Formation energy and band gap across a set of crystals that contain zinc

We calculated the formation energy and band gap of 15 crystals that contain zinc with PBE, running the calculations in CP2K 2026.2. The table gathers the results. The mean atomic mass was not calculated in the usual sense. You can get it from the formula alone.

<table>
<tr><th>crystal</th><th>structure</th><th>formation energy (eV/atom)</th><th>band gap (eV)</th><th>mean atomic mass (u)</th></tr>
<tr><td>Mg3ZnO4</td><td>P2_1/m</td><td>-2.3202</td><td>3.106</td><td>25.3</td></tr>
<tr><td>Zn4Se3S</td><td>P-43m</td><td>-0.7645</td><td>1.276</td><td>66.3</td></tr>
<tr><td>MgZnTe2</td><td>Cm</td><td>-0.6997</td><td>1.250</td><td>86.2</td></tr>
<tr><td>Mg3ZnSe4</td><td>Cmmm</td><td>-0.9964</td><td>0.477</td><td>56.8</td></tr>
<tr><td>Zn6Te2SeS3</td><td>P3m1</td><td>-0.6408</td><td>0.169</td><td>68.6</td></tr>
<tr><td>ZnAl3Pt12</td><td>P4/mmm</td><td>-0.5930</td><td>0.000</td><td>155.5</td></tr>
<tr><td>Zr3Zn4W3</td><td>Amm2</td><td>0.1581</td><td>0.000</td><td>108.7</td></tr>
<tr><td>Zn5CuO6</td><td>P-4m2</td><td>-1.2316</td><td>0.000</td><td>40.5</td></tr>
<tr><td>ZnCuRh4O8</td><td>F-43m</td><td>-0.7845</td><td>0.000</td><td>47.8</td></tr>
<tr><td>LaZn2</td><td>cubic Laves</td><td>-0.3052</td><td>0.000</td><td>89.9</td></tr>
<tr><td>MgTaZnRe</td><td>F-43m</td><td>0.1893</td><td>0.000</td><td>114.2</td></tr>
<tr><td>LiZn2Ru</td><td>Heusler</td><td>-0.1057</td><td>0.000</td><td>59.7</td></tr>
<tr><td>ZnPtSn2</td><td>P-3m1</td><td>-0.2777</td><td>0.000</td><td>124.5</td></tr>
<tr><td>MgZn2Cd2CoO6</td><td>Cm</td><td>-1.2943</td><td>0.000</td><td>44.6</td></tr>
<tr><td>ZrZn2In</td><td>P4/mmm</td><td>-0.3010</td><td>0.000</td><td>84.2</td></tr>
</table>

The highest formation energy belongs to MgTaZnRe (0.1893 eV/atom), the lowest to Mg3ZnO4 (-2.3202 eV/atom). As a rough rule, crystals with a higher formation energy also tend to have a higher mean atomic mass.

LiZn2Ru and MgZnTe2 run against this tendency. LiZn2Ru has the higher formation energy of the two (-0.1057 eV/atom and -0.6997 eV/atom), while its mean atomic mass is lower (59.7 u and 86.2 u). Averaged over the 4 crystals that contain oxygen, the formation energy is -1.4076 eV/atom, compared with -0.3942 eV/atom for the remaining crystals.